For 13 crystals that contain scandium, the band gap and volume per atom were obtained from revPBE calculations carried out with SIESTA 5.4.2, and the results are collected in the following table.

| crystal | band gap (eV) | volume per atom (Å³) |
|---|---|---|
| Sc2AlN3 (Cmc2_1) | 1.03 | 12.66 |
| Sc2InN3 (P-3m1) | 1.08 | 12.27 |
| ScF3 (R-3c) | 5.93 | 17.13 |
| Sc3InN4 (R-3m) | 0.73 | 12.13 |
| ScAl3 (Cu3Au type) | 0.00 | 17.55 |
| ScInN2 (R-3m) | 1.80 | 12.56 |
| Sc4AlGaN6 (Cm) | 1.08 | 12.92 |
| Sc2TiAgN4 (P-6m2) | 0.00 | 13.50 |
| Sc3HfN4 (Pm-3m) | 0.00 | 11.65 |
| ScGaO3 (cubic perovskite) | 0.00 | 13.78 |
| ScTaNb2Mn2 (Imm2) | 0.00 | 16.70 |
| ScAlBi2O6 (P4/mmm) | 0.76 | 12.47 |
| ScAlIn2O4 (P-3m1) | 0.00 | 13.79 |

Of all the entries, ScAl3 shows the largest volume per atom (17.55 Å³) and Sc3HfN4 the smallest (11.65 Å³). In these data the band gap shows no consistent dependence on the volume per atom. Averaged over the 7 crystals that contain nitrogen, the volume per atom is 12.53 Å³. For the remaining crystals the average is 15.24 Å³. Because revPBE generally overestimates volumes slightly, the resulting densities are usually a little too low.